The table lists the density of states near the Fermi level and change in volume per atom of 8 point defects in crystals that contain carbon, calculated with PBE+D3(BJ) in VASP 6.6.1.

```json
[
  {"crystal": "LaB2C2", "crystal structure": "P4/mbm", "defect": "25% P", "DOS within 0.4 eV of the Fermi level (states/eV per atom)": 0.23, "change in volume (%)": 10.1},
  {"crystal": "Pb2Se2C", "crystal structure": "I-4m2", "defect": "P-doped, cell of 25 atoms", "DOS within 0.4 eV of the Fermi level (states/eV per atom)": 0.28, "change in volume (%)": 3.0},
  {"crystal": "VBiC2", "crystal structure": "P3m1", "defect": "12.5% Zr", "DOS within 0.4 eV of the Fermi level (states/eV per atom)": 0.46, "change in volume (%)": 2.9},
  {"crystal": "GeSn3C2", "crystal structure": "P3m1", "defect": "25% N", "DOS within 0.4 eV of the Fermi level (states/eV per atom)": 0.25, "change in volume (%)": 1.3},
  {"crystal": "Nb2CS2", "crystal structure": "R-3m", "defect": "25% Ta", "DOS within 0.4 eV of the Fermi level (states/eV per atom)": 0.28, "change in volume (%)": 0.4},
  {"crystal": "As2TeC2", "crystal structure": "P-3m1", "defect": "I-doped, cell of 35 atoms", "DOS within 0.4 eV of the Fermi level (states/eV per atom)": 0.25, "change in volume (%)": 0.0},
  {"crystal": "GePb2C", "crystal structure": "P-4m2", "defect": "25% P", "DOS within 0.4 eV of the Fermi level (states/eV per atom)": 0.30, "change in volume (%)": -1.0},
  {"crystal": "YCI", "crystal structure": "C2/m", "defect": "12.5% Sc", "DOS within 0.4 eV of the Fermi level (states/eV per atom)": 0.26, "change in volume (%)": -1.3}
]
```

The density of states near the Fermi level ranges from 0.23 states/eV per atom for LaB2C2 with 25% P to 0.46 states/eV per atom for VBiC2 with 12.5% Zr. Sorting the table by density of states near the Fermi level leaves the change in volume per atom without a clear pattern.